Crystals of space group Pmm2 compared by density of states near the Fermi level, density and mean nearest-neighbour distance

Listed below are 14 crystals of space group Pmm2 together with their density of states near the Fermi level, density and mean nearest-neighbour distance, as calculated in VASP at the PBE level. We include the mean atomic mass for comparison, but it is derived from the formula rather than from the calculations.

| crystal | DOS within 0.2 eV of the Fermi level (states/eV per atom) | density (g/cm³) | mean nearest-neighbour distance (Å) | mean atomic mass (u) |
|---|---|---|---|---|
| ZrHf2Al | 0.902 | 9.37 | 3.046 | 118.80 |
| TlCdAg2 | 0.305 | 10.32 | 3.006 | 133.13 |
| In3Au4Sn | 0.315 | 11.74 | 2.835 | 156.38 |
| NiCuAgSn | 0.437 | 9.27 | 2.686 | 87.20 |
| Zn5Pt3 | 0.329 | 12.77 | 2.642 | 114.02 |
| LiZrNbCu | 0.826 | 6.36 | 2.639 | 63.65 |
| FeCuRe2 | 0.760 | 15.26 | 2.628 | 122.95 |
| Ti2V3Mo3 | 1.229 | 7.37 | 2.617 | 67.05 |
| MnFe3CoPd3 | 0.900 | 9.18 | 2.611 | 75.08 |
| La2Ga2SbAsP2 | 0.244 | 4.53 | 2.596 | 84.49 |
| ZrV3Si4 | 0.754 | 5.14 | 2.532 | 44.55 |
| FeCo7 | 0.972 | 8.89 | 2.481 | 58.55 |
| VWB2 | 0.584 | 9.85 | 2.013 | 64.10 |
| AlRuBi2O6 | 0.266 | 8.65 | 2.004 | 64.20 |

Of the crystals listed, FeCuRe2 has the highest density (15.26 g/cm³) and La2Ga2SbAsP2 the lowest (4.53 g/cm³). The density and the mean atomic mass tend to rise together: a higher density mostly goes with a higher mean atomic mass. The trend does not hold for FeCo7 and La2Ga2SbAsP2. Although the density of FeCo7 is higher (8.89 g/cm³ against 4.53 g/cm³), its mean atomic mass of 58.55 u is lower than the 84.49 u of La2Ga2SbAsP2. Why is La2Ga2SbAsP2 less dense than FeCo7 when its atoms are heavier? Because each atom occupies more space, 31.0 Å³ against 10.9 Å³. As density is mean atomic mass over volume per atom, that settles it. If we separate out the 3 crystals that contain zirconium, their mean density comes to 6.96 g/cm³, compared with 9.80 g/cm³ for the rest. PBE usually gives volumes slightly larger than measured ones, and so densities that are slightly too low. Some of these crystals exist only on paper, and calculations of this kind do not show whether all of them can be made.